Values of lattice parameter c and volume per atom were computed with HISS+SOC in the unnamed code for 11 crystals of space group C2/m. They are listed below.

```
crystal	c (Å)	volume per atom (Å³)
GeSn2Se4	6.8610	25.60
GeSn2Te4	7.3545	30.91
MgBi2O6	6.6186	13.22
BaW2O6	6.0346	14.92
BaW2Se6	7.5703	28.36
GeSn2Te2Se2	7.0557	27.79
MgV2O6	6.8816	13.00
SrW2O6	5.6368	13.83
MgSb2O6	6.6064	12.07
MgP2O6	5.8815	11.24
BaW2S6	7.2171	24.93
```

There is a tendency for the volume per atom to be larger in crystals whose lattice parameter c is larger. The trend is broken by MgV2O6 and BaW2O6. With 6.8816 Å, MgV2O6 has a larger lattice parameter c than BaW2O6 with 6.0346 Å, but the volume per atom of MgV2O6 (13.00 Å³) is smaller than that of BaW2O6 (14.92 Å³). Averaged over the 6 crystals that contain oxygen, the lattice parameter c is 6.2766 Å, compared with 7.2117 Å for the remaining crystals.